Films that contain selenium: mean nearest-neighbour distance, surface energy and minimum direct gap

The following table contains calculated values of the mean nearest-neighbour distance, surface energy and minimum direct gap for 9 films that contain selenium. The calculations were carried out in the unnamed code with LDA.

```
crystal	crystal structure	film	mean nearest-neighbour distance (Å)	surface energy (J/m²)	minimum direct gap (eV)
Y4Te4SeS(100)	Imm2	8.9 Å	2.792	0.7	0.526
Sc2SeS2(100)	I-4m2	3.8 Å	2.419	0.7	1.430
Te5Se(100)	C2	17.6 Å	2.748	0.6	0.548
Bi2SeO2(100)	I4/mmm	3.9 Å	2.252	0.6	1.488
In4Se3(110)	Pnnm	9.3 Å	2.698	0.5	0.268
Cd2HgSeS2(010)	Cm	8.3 Å	2.466	0.4	1.143
ZnCd2Te2Se(010)	Imm2	8.7 Å	2.584	0.4	1.083
ZnCdSe2(11-20)	P3m1	8.1 Å	2.421	0.4	1.718
ZnCdTeSe(11-20)	R3m	8.4 Å	2.494	0.3	1.441
```

Of the crystals listed, ZnCdSe2(11-20) has the largest minimum direct gap, at 1.718 eV, and In4Se3(110) the smallest, at 0.268 eV. Crystals with a larger mean nearest-neighbour distance mostly have a smaller minimum direct gap. This does not hold for Y4Te4SeS(100) and In4Se3(110). The mean nearest-neighbour distance of Y4Te4SeS(100) is larger (2.792 Å against 2.698 Å), but its minimum direct gap is larger (0.526 eV against 0.268 eV). For the 3 crystals that contain zinc, the mean minimum direct gap is 1.414 eV. For the remaining crystals it is 0.900 eV.